The table below lists electron affinity and minimum direct gap for 10 films with (110) faces. All values were calculated with WC in PySCF. The geometries come from an earlier relaxation with PBE. That is not the method behind the values here.

```
crystal        crystal structure                     film  electron affinity (eV)  minimum direct gap (eV)
In3SbP2(110)                   –  13 Å, Sb at the surface                    3.97                     0.32
InAs(110)            zinc blende                   13.1 Å                    4.41                     0.45
PbTe(110)              rock salt                   11.6 Å                    4.34                     0.47
InP(110)                       –   13 Å, P at the surface                    4.30                     0.95
Zn3TeSe2(110)                  –  12 Å, Te at the surface                    3.77                     1.29
Zn3Se2S(110)                   –   12 Å, S at the surface                    4.11                     1.51
ZnSe(110)                      –  12 Å, Se at the surface                    4.01                     1.58
CsKSnCl6(110)              F-43m                   14.9 Å                    4.66                     2.58
BN(110)              zinc blende                    9.0 Å                    4.56                     2.64
Li2S(110)           antifluorite                    6.1 Å                    2.15                     3.47
```

There is no clear link between minimum direct gap and electron affinity among these crystals.